### Calculated effective electron mass, effective hole mass and band gap for crystals of space group C2

We calculate the effective electron mass, effective hole mass and band gap of 6 crystals of space group C2 with PBE+D3(BJ) in GPAW 26.7.0 and collect the values in the table below. The calculations start from structures already relaxed with PBEsol.

| crystal | electron mass (mₑ) | hole mass (mₑ) | band gap (eV) |
|---|---|---|---|
| Al2Ga2InSb5 | 0.04 | 0.1 | 0.594 |
| Al2GaIn2As5 | 0.05 | 0.1 | 0.754 |
| Al6SbAs2P3 | 0.28 | 0.3 | 0.967 |
| Al3In2As5 | 0.07 | 0.2 | 1.028 |
| AlGa2As2P | 0.10 | 0.2 | 1.347 |
| Al2Ag2SeS3 | 0.20 | 0.6 | 1.725 |

Crystals that contain indium (3 of them) reach a mean effective hole mass of 0.1 mₑ, against 0.4 mₑ for the rest. A larger effective hole mass tends to go with a larger effective electron mass. Al2Ag2SeS3 and Al6SbAs2P3 go against this tendency: Al2Ag2SeS3 has the larger effective hole mass (0.6 mₑ against 0.3 mₑ), yet its effective electron mass is smaller (0.20 mₑ against 0.28 mₑ).